# Calculated electron affinity and band gap of films that contain yttrium

The table lists the calculated electron affinity and band gap of 14 films that contain yttrium, obtained at the HSE06@PBE level with GPAW 26.7.0. All crystal structures had been relaxed beforehand using PBE.

```
crystal,crystal structure,film,electron affinity (eV),band gap (eV)
KYS2(11-20),R-3m,10.1 Å,1.9,3.218
LiYNCl(11-20),R3m,7.0 Å,1.5,2.892
YAl6In2N9(11-20),–,"10 Å, Y at the surface",2.3,2.503
CsKY2F8(11-20),–,"8 Å, Cs at the surface",0.8,8.327
Y2Al2SeO5(11-20),–,"11 Å, Se at the surface",3.8,3.893
Y2O3(0001),R-3c,12.7 Å,1.0,3.705
RbKY2F8(11-20),–,"8 Å, Rb at the surface",0.9,8.413
YZnAsO(100),P4/nmm,7.9 Å,2.5,1.604
KYF4(11-20),–,"8 Å, K at the surface",1.0,8.447
LaYO3(11-20),P3m1,7.6 Å,1.1,4.274
YAl3N4(100),C2/m,9.9 Å,2.3,2.321
Y2SO2(11-20),P-3m1,3.8 Å,1.9,3.890
LuYO3(11-20),P3m1,7.2 Å,1.5,4.309
LaLu2YO6(11-20),–,"8 Å, Y at the surface",1.5,4.178
```

Broadly, the crystals with the larger band gaps were those with the smaller electron affinities. One exception was Y2Al2SeO5(11-20) compared with LiYNCl(11-20). Its band gap was larger, at 3.893 eV versus 2.892 eV, but its electron affinity, at 3.8 eV, was larger than the 1.5 eV of LiYNCl(11-20).

No crystal in the table exceeded the electron affinity of Y2Al2SeO5(11-20), which came to 3.8 eV, and none fell below the 0.8 eV of CsKY2F8(11-20). The mean electron affinity was 2.8 eV for the 3 crystals that contain aluminium and 1.4 eV for the remainder.